We calculate mean nearest-neighbour distance and surface energy for 11 films that contain iron with MEAM, using LAMMPS 22 Jul 2025, and list them below.

| crystal | crystal structure | film | mean nearest-neighbour distance (Å) | surface energy (J/m²) |
|---|---|---|---|---|
| FeCo(010) | P2_1/m | 10.0 Å | 2.4068 | 2.21 |
| Fe4Ni(100) | C2/m | 5.8 Å | 2.4138 | 2.41 |
| FePd(11-20) | R-3m | 6.7 Å | 2.5783 | 2.03 |
| Fe3Pd(111) | Cu3Au type | 8.6 Å | 2.5728 | 1.98 |
| Fe2Co(110) | Cmme | 5.8 Å | 2.3815 | 2.37 |
| FeNi(010) | Cmmm | 10.8 Å | 2.4717 | 2.09 |
| Fe3Ni(110) | Fm-3m | 6.0 Å | 2.4407 | 2.21 |
| FePd3(111) | Cu3Au type | 4.5 Å | 2.6680 | 1.77 |
| FeCo3(111) | Cu3Au type | 6.0 Å | 2.4735 | 2.13 |
| Fe3Pt(111) | Cu3Au type | 4.3 Å | 2.5330 | 2.31 |
| Mn2FeCo(110) | F-43m | 4.0 Å | 2.4699 | 1.81 |

Sorting by surface energy roughly reverses the order by mean nearest-neighbour distance: the higher the surface energy, the smaller the mean nearest-neighbour distance, on the whole. Exceptions exist, among them Fe3Pt(111) and Mn2FeCo(110). The surface energy of Fe3Pt(111) is higher (2.31 J/m² versus 1.81 J/m²), while its mean nearest-neighbour distance is larger (2.5330 Å versus 2.4699 Å).